### Volume per atom and density of crystals that contain palladium

The table lists the volume per atom and density of 8 crystals that contain palladium, calculated with LDA in SIESTA 5.4.2.

```
crystal,volume per atom (Å³),density (g/cm³)
PdSnSb2 (R3m),29.723,6.55
PdMoTe4 (P-3m1),24.480,8.06
K2PdC2 (P-3m1),22.332,3.10
NiPdGe2 (P2_1/m),14.280,9.02
PdSi (Pnma),14.275,7.82
CuAuPd2 (P3m1),14.065,13.97
PdIrSi2 (Pmn2_1),14.022,10.50
PdIr (P4/mmm),13.882,17.86
```

Of the crystals listed, PdSnSb2 has the largest volume per atom, at 29.723 Å³, and PdIr the smallest, at 13.882 Å³. In most cases, a crystal with a higher density has a smaller volume per atom. PdSnSb2 runs against this: its density is higher than that of K2PdC2 (6.55 g/cm³ against 3.10 g/cm³), yet its volume per atom is larger (29.723 Å³ against 22.332 Å³). PdSnSb2 takes up more volume per atom than K2PdC2 and is still denser. This follows from its higher mean atomic mass, 117 u against 42 u, with density being mean atomic mass over volume per atom.

With LDA, calculated volumes tend to be slightly too small and densities correspondingly slightly too high.